## Point defects in crystals that contain oxygen: maximum gap near the Fermi level and maximum atomic spin moment

The table lists 9 point defects in crystals that contain oxygen. For each one it gives the maximum gap near the Fermi level and maximum atomic spin moment. All values were calculated with TPSS in VASP. Before these calculations, the structures were relaxed with a different method, r2SCAN.

\begin{tabular}{lrrrr}
\hline
crystal & crystal structure & defect & max. gap near the Fermi level (eV) & max. spin moment of an atom (μB) \\
\hline
Al2O3 & R-3 & Al vacancy (site 3 of 3), cell of 39 atoms & 5.446 & 0.5 \\
BeO & wurtzite & 4.17\% P & 4.617 & 0.3 \\
HfSiO4 & I4\_1/amd & 25\% Na & 4.452 & 0.4 \\
ZrHfGe2O8 & I-4 & 25\% Ga & 4.184 & 0.1 \\
BaSnP2O8 & C2/m & 25\% Si & 3.944 & 0.5 \\
YNbO4 & P2/c & Ti-doped, cell of 24 atoms & 2.832 & 0.8 \\
LiIO3 & P6\_3 & I vacancy, cell of 29 atoms & 1.887 & 0.1 \\
CoH4Cl2O2 & C2/m & Ni-doped, cell of 36 atoms & 1.182 & 2.6 \\
Ga2O3 & R-3c & 8.33\% As & 0.612 & 0.3 \\
\hline
\end{tabular}

Maximum atomic spin moment and maximum gap near the Fermi level seem unrelated in this set of crystals. Neither follows the other in a clear way.